We ran PBE calculations in CP2K for 9 crystals that contain tantalum, and the table shows the resulting density and mean nearest-neighbour distance. Unlike the other columns, the mean atomic mass is worked out from the formula alone.

| crystal | density (g/cm³) | mean atomic mass (u) | mean nearest-neighbour distance (Å) |
|---|---|---|---|
| RbTaO3 (P4mm) | 6.19 | 63 | 2.09 |
| ZrTaSi2 (R-3m) | 7.46 | 82 | 2.61 |
| TaCo2Ag (P4/mmm) | 12.38 | 102 | 2.62 |
| TaWMoN3 (R3) | 13.31 | 84 | 2.19 |
| Ta3Nb3As2P4 (Pmm2) | 9.15 | 91 | 2.55 |
| LiTaO3 (Amm2) | 6.36 | 47 | 1.91 |
| LiTaNbInN4 (I-4m2) | 8.55 | 56 | 2.20 |
| TaGe (Pm) | 11.62 | 127 | 2.70 |
| TaNbCN (P3m1) | 11.45 | 75 | 2.21 |

Looking at density and mean atomic mass side by side, most crystals with a higher density also show a higher mean atomic mass. The trend does not hold for TaWMoN3 and TaGe. TaWMoN3 has a higher density than TaGe (13.31 g/cm³ and 11.62 g/cm³). Its mean atomic mass of 84 u is still lower than the 127 u of TaGe. Why is TaGe less dense than TaWMoN3 despite its heavier atoms? Each atom occupies more space (18.12 Å³ against 10.46 Å³), and that outweighs the extra mass.

PBE usually gives volumes slightly larger than measured, so the densities here are likely slightly too low. The calculations do not tell us which of these crystals can be made, and a few of them have only been studied on paper.